# Crystals that contain lead: band gap and volume per atom

For 10 crystals that contain lead, the table gives band gap and volume per atom. The values come from LDA calculations that I run in VASP 6.6.1.

```
crystal	band gap (eV)	volume per atom (Å³)
PbTe (NiAs type)	0.00	32.9
Pt3Pb (Cu3Au type)	0.00	16.6
PbSe (rock salt)	0.02	27.5
Pb2TeSe (R-3m)	0.37	30.0
PbS (zinc blende)	0.44	34.0
PbS (Cmcm)	0.96	24.3
PbC2 (I4/mmm)	1.58	17.6
PbI2 (CdI2 type)	1.90	39.2
PbO (Pbcm)	2.00	18.2
PbF2 (fluorite)	4.20	16.3
```

Of all the crystals here, PbI2 comes out with the largest volume per atom (39.2 Å³), while PbF2 has the smallest (16.3 Å³). Between the band gap and the volume per atom, this table shows no clear relation.

Keep in mind that LDA tends to give slightly smaller volumes than measurements do, and therefore slightly high densities.